Density of states near the Fermi level, bulk modulus, Poisson's ratio and Debye temperature computed for crystals of space group Pmn2_1

The unnamed code was used to calculate density of states near the Fermi level, bulk modulus, Poisson's ratio and Debye temperature at the r2SCAN level for 6 crystals of space group Pmn2_1, and the table reports the values obtained.

| crystal | DOS within 0.2 eV of the Fermi level (states/eV per atom) | bulk modulus (GPa) | Poisson's ratio | elastic Debye temperature (K) |
|---|---|---|---|---|
| WMoC | 0.517 | 328.9 | 0.28 | 517 |
| VWC | 0.495 | 302.6 | 0.27 | 546 |
| NbWC | 0.428 | 296.6 | 0.27 | 506 |
| TiWN | 0.481 | 285.7 | 0.28 | 526 |
| HfTiN | 0.424 | 201.6 | 0.26 | 480 |
| ZrTiN | 0.454 | 193.8 | 0.28 | 565 |

Of all entries, WMoC has the highest density of states near the Fermi level, 0.517 states/eV per atom, and HfTiN the lowest, 0.424 states/eV per atom. On the whole, density of states near the Fermi level follows bulk modulus. Entries with a higher bulk modulus mostly show a higher density of states near the Fermi level. NbWC and TiWN deviate from this tendency. NbWC has the higher bulk modulus of the two (296.6 GPa against 285.7 GPa), yet its density of states near the Fermi level is lower than that of TiWN (0.428 states/eV per atom against 0.481 states/eV per atom).